Table of ionisation energy, mean nearest-neighbour distance and band gap for films with (110) faces

The table lists the ionisation energy, mean nearest-neighbour distance and band gap of 17 films with (110) faces, as calculated with HSE06 in the unnamed code.

| crystal | crystal structure | film | ionisation energy (eV) | mean nearest-neighbour distance (Å) | band gap (eV) |
|---|---|---|---|---|---|
| Ba4P2O(110) | Cmce | 16.2 Å | 2.8 | 2.810 | 1.502 |
| AuSbTe(110) | C2/c | 8.4 Å | 5.1 | 2.696 | 0.973 |
| GaAlSb2(110) | I-42d | 17.4 Å | 5.0 | 2.653 | 1.161 |
| Sr2ZnAsP(110) | Cmc2_1 | 4.1 Å | 3.5 | 2.582 | 1.610 |
| Ga2GeTe(110) | I-42d | 4.2 Å | 5.4 | 2.495 | 1.689 |
| GaAlAs2(110) | I-42d | 18.0 Å | 5.6 | 2.447 | 1.548 |
| CdSiP2(110) | I-42d | 10.0 Å | 5.9 | 2.298 | 1.727 |
| Ba2Sn3O8(110) | C2/m | 11.4 Å | 5.9 | 2.108 | 3.601 |
| MoO2(110) | fluorite | 8.7 Å | 4.9 | 2.051 | 1.982 |
| YTaO4(110) | C2/c | 9.5 Å | 6.2 | 1.949 | 5.194 |
| Ti3Pb2O8(110) | C2/m | 16.0 Å | 6.0 | 1.947 | 3.529 |
| AlWO4(110) | C2/m | 9.7 Å | 6.1 | 1.852 | 2.243 |
| ZnMoO4(110) | P2/c | 10.8 Å | 9.2 | 1.809 | 3.947 |
| MgSiO3(110) | Cmcm | 10.3 Å | 7.1 | 1.795 | 5.138 |
| TiO2(110) | Pbcn | 3.5 Å | 8.7 | 1.776 | 4.939 |
| Mn2As2O7(110) | C2/m | 15.7 Å | 6.8 | 1.756 | 3.096 |
| ZnCN2(110) | I-42d | 12.4 Å | 6.9 | 1.399 | 4.497 |

Ionisation energy and mean nearest-neighbour distance tend to run in opposite directions: where the ionisation energy is higher, the mean nearest-neighbour distance is mostly smaller. An exception is found for Ga2GeTe(110) and MoO2(110): the ionisation energy of Ga2GeTe(110) is higher (5.4 eV against 4.9 eV), yet its mean nearest-neighbour distance is larger (2.495 Å against 2.051 Å).

Among the listed crystals, 3 contain phosphorus. Their mean ionisation energy is 4.1 eV, against 6.3 eV for the others. Among the listed crystals, the ionisation energy is highest for ZnMoO4(110), at 9.2 eV, and lowest for Ba4P2O(110), at 2.8 eV.